## Results for point defects in crystals that contain vanadium: maximum shift of a host atom and defect formation energy

We consider 8 point defects in crystals that contain vanadium. Their maximum shift of a host atom and defect formation energy were computed in UPET at the PET-OMAD-S level and are listed below.

```
crystal	crystal structure	defect	max. shift of a host atom (Å)	defect formation energy (eV)
V3Al3N8	P-6	Al-on-V antisite, cell of 28 atoms	0.77	0.844
TaNb3V2C6	C2/m	C interstitial, cell of 37 atoms	0.51	2.803
VB2	P6/mmm	N interstitial, cell of 25 atoms	0.19	4.337
KSc3VP4	P-43m	K vacancy, cell of 35 atoms	0.09	1.979
TaV2MoC4	C2/m	Mo-on-V antisite, cell of 32 atoms	0.09	1.164
V3Si	Pm-3n	Si-on-V antisite, cell of 32 atoms	0.06	2.223
Ti2VCN2	P3m1	N vacancy (next to 6 Ti), cell of 23 atoms	0.06	2.834
Ta2NbVO10	Pm	Nb-on-Ta antisite (site 1 of 2), cell of 28 atoms	0.02	0.554
```

No clear connection between the maximum shift of a host atom and the defect formation energy can be seen here. At the top of the range lies the N interstitial in VB2, with a defect formation energy of 4.337 eV. At the bottom lies the Nb-on-Ta antisite in Ta2NbVO10, with 0.554 eV. Here the defects carry no charge. Their energies are referenced to the pure elements, with which atoms are exchanged.